**Ionisation energy, band gap and electron affinity calculated for films that contain oxygen**

The table contains 11 films that contain oxygen together with their ionisation energy, band gap and electron affinity, which were calculated with vdW-DF-cx in SIESTA 5.4.2. All crystals had first been relaxed with PBEsol, and these structures were then used for the calculations.

| crystal | crystal structure | film | ionisation energy (eV) | band gap (eV) | electron affinity (eV) |
|---|---|---|---|---|---|
| Ba2ZrO4(001) | I4/mmm | 13.4 Å | 3.292 | 2.9 | 0.38 |
| LiLa2TaO6(010) | P2_1/c | 5.8 Å | 5.078 | 3.6 | 1.48 |
| Y2SO2(11-20) | P-3m1 | 3.8 Å | 4.773 | 2.7 | 2.03 |
| La2Si3N4O3(100) | P-42_1m | 11.7 Å | 3.958 | 1.9 | 2.03 |
| NbNO(010) | P2_1/c | 10.0 Å | 3.049 | 0.9 | 2.12 |
| ZrHfO4(110) | I4_1/a | 5.4 Å | 5.170 | 2.8 | 2.34 |
| ZrO2(100) | Pca2_1 | 10.5 Å | 7.131 | 3.5 | 3.61 |
| HfSiO4(110) | F-43m | 11.6 Å | 5.280 | 0.9 | 4.39 |
| InAgO2(11-20) | R-3m | 4.9 Å | 5.117 | 0.7 | 4.42 |
| Ge2N2O(110) | Cmc2_1 | 4.9 Å | 6.571 | 1.9 | 4.64 |
| Li2NbBiO6(11-20) | R-3 | 5.2 Å | 6.629 | 1.1 | 5.51 |

The electron affinity ranged from 0.38 eV for Ba2ZrO4(001) to 5.51 eV for Li2NbBiO6(11-20). I found that a larger electron affinity usually went together with a higher ionisation energy. The trend was broken by NbNO(010) and LiLa2TaO6(010): although the electron affinity of NbNO(010) (2.12 eV) was larger than that of LiLa2TaO6(010) (1.48 eV), its ionisation energy (3.049 eV) was lower than that of LiLa2TaO6(010) (5.078 eV).